Calculated band gap and volume per atom of crystals that contain strontium

Calculated values (PW91, GPAW) of the band gap and volume per atom are tabulated for 10 crystals that contain strontium.

```json
[
  {"crystal": "SrHg (CsCl type)", "band gap (eV)": 0.000, "volume per atom (Å³)": 32.28},
  {"crystal": "SrTl (CsCl type)", "band gap (eV)": 0.000, "volume per atom (Å³)": 34.52},
  {"crystal": "SrZnF4 (P4/mmm)", "band gap (eV)": 3.933, "volume per atom (Å³)": 13.59},
  {"crystal": "BaSrF4 (R-3m)", "band gap (eV)": 6.601, "volume per atom (Å³)": 18.52},
  {"crystal": "SrAl2Si2 (P-3m1)", "band gap (eV)": 0.000, "volume per atom (Å³)": 22.82},
  {"crystal": "SrCd (CsCl type)", "band gap (eV)": 0.000, "volume per atom (Å³)": 33.31},
  {"crystal": "SrZn2Ga2 (P4/nmm)", "band gap (eV)": 0.000, "volume per atom (Å³)": 20.90},
  {"crystal": "SrHfO3 (cubic perovskite)", "band gap (eV)": 3.733, "volume per atom (Å³)": 14.30},
  {"crystal": "SrCdF4 (P4/mmm)", "band gap (eV)": 3.965, "volume per atom (Å³)": 15.06},
  {"crystal": "Sr2TiSnO6 (Fm-3m)", "band gap (eV)": 3.078, "volume per atom (Å³)": 12.97}
]
```

A tendency is seen for the volume per atom to be smaller in crystals whose band gap is larger. Against the tendency, the volume per atom of BaSrF4 is larger than that of Sr2TiSnO6 (18.52 Å³ against 12.97 Å³), although BaSrF4 has the larger band gap (6.601 eV against 3.078 eV). The 3 crystals that contain fluorine have a mean band gap of 4.833 eV, the others one of 0.973 eV.